## Point defects in crystals that contain nitrogen: calculated distance to the site's neighbours and substitution energy

We report the distance to the site's neighbours and substitution energy of 9 point defects in crystals that contain nitrogen. All values were obtained from PET-OMAD-S+D3(BJ) calculations performed with UPET.

```
crystal,crystal structure,defect,mean distance to neighbours (Å),substitution energy (eV)
Y2AlGaN4,P2/m,"Pb-doped, cell of 32 atoms",2.289,2.971
Y3Sc2InN6,P3m1,"Mg-doped, cell of 36 atoms",2.329,2.619
Ga4AsN3,P-43m,"Pb-doped, cell of 32 atoms",2.402,2.431
Sc4In3N7,C2/m,"Cd-doped, cell of 28 atoms",2.355,1.339
GaAgBrN,R3m,"Ge-doped, cell of 28 atoms",1.882,0.899
ZnGaNO,Pca2_1,"Ge-doped, cell of 32 atoms",1.854,0.855
YN,rock salt,"Ti-doped, cell of 32 atoms",2.264,0.813
Al2GaN3,P3m1,"B-doped, cell of 48 atoms",1.657,0.230
InAlN2,P3m1,"Si-doped, cell of 36 atoms",1.773,-3.446
```

A higher substitution energy is, for the most part, accompanied by a larger distance to the site's neighbours. This tendency is not without exceptions. Although Pb-doped Y2AlGaN4 has the higher substitution energy (2.971 eV against 2.431 eV for Pb-doped Ga4AsN3), its distance to the site's neighbours of 2.289 Å is smaller than that of Pb-doped Ga4AsN3, 2.402 Å. Averaged over the 3 crystals that contain yttrium, the substitution energy is 2.134 eV. The other crystals average 0.385 eV. Of all entries, Pb-doped Y2AlGaN4 shows the highest substitution energy, 2.971 eV, whereas the substitution energy of Si-doped InAlN2, -3.446 eV, is the lowest. Only neutral defects are treated, and the energies are referenced to the pure elements as the source and sink of exchanged atoms.